Set: 13 crystals of three elements. Quantities: minimum direct gaps. Source: PBEsol calculations in FLEUR MaX-R8.1. Mean atomic mass comes from the formula, not from the calculations.

<table>
<tr><th>crystal</th><th>structure</th><th>mean atomic mass (u)</th><th>minimum direct gap (eV)</th></tr>
<tr><td>GaBP2</td><td>P-4m2</td><td>35.6</td><td>0.625</td></tr>
<tr><td>Ga2AsP</td><td>R3m</td><td>61.3</td><td>0.955</td></tr>
<tr><td>Zn3CdS4</td><td>P-43m</td><td>54.6</td><td>1.712</td></tr>
<tr><td>ZnGeN2</td><td>Pna2_1</td><td>41.5</td><td>1.754</td></tr>
<tr><td>ZrTi2O6</td><td>P-3m1</td><td>31.4</td><td>1.769</td></tr>
<tr><td>Na3SbS4</td><td>I-43m</td><td>39.9</td><td>1.826</td></tr>
<tr><td>PbTiO3</td><td>Amm2</td><td>60.6</td><td>2.274</td></tr>
<tr><td>PbBrF</td><td>P4/nmm</td><td>102.0</td><td>2.462</td></tr>
<tr><td>ZrNF</td><td>half-Heusler</td><td>41.4</td><td>3.754</td></tr>
<tr><td>SrAs2O6</td><td>P-31m</td><td>37.1</td><td>3.806</td></tr>
<tr><td>Cs2BrF</td><td>P4/mbm</td><td>91.2</td><td>3.991</td></tr>
<tr><td>Zr3HfO8</td><td>P-42m</td><td>48.3</td><td>4.184</td></tr>
<tr><td>CaPbF4</td><td>R-3m</td><td>53.9</td><td>4.855</td></tr>
</table>

In this set, the minimum direct gap does not follow the mean atomic mass.